### Calculated density and formation energy of crystals of space group I-4m2

The density and formation energy of 13 crystals of space group I-4m2 were obtained from PBEsol calculations performed with VASP 6.6.1 and are collected in the table.

| crystal | density (g/cm³) | formation energy (eV/atom) |
|---|---|---|
| AlSb2P3 | 4.06 | 0.1414 |
| In5Bi2P3 | 6.02 | -0.0288 |
| Ni4CuAgSnSb | 9.93 | -0.1183 |
| Hg3SeS2 | 7.73 | -0.1787 |
| GaIn2As2P | 5.24 | -0.2215 |
| In2MoGeS8 | 2.43 | -0.2331 |
| SnBN2Cl | 4.79 | -0.3017 |
| Cd3SeS2 | 5.13 | -0.5946 |
| LaCoNiGe2 | 7.94 | -0.6693 |
| Zn3SeS2 | 4.64 | -0.7571 |
| Sc2GeTe2S2 | 4.83 | -0.9887 |
| Na2LaNdO4 | 5.28 | -2.7279 |
| LaEuP2O8 | 5.07 | -2.9767 |

For the crystals listed, the density does not follow the formation energy in any evident way. Along the series Zn3SeS2 4.64 g/cm³, Cd3SeS2 5.13 g/cm³, Hg3SeS2 7.73 g/cm³, obtained by replacing one element with its heavier group homologues, a steady rise in the density is observed.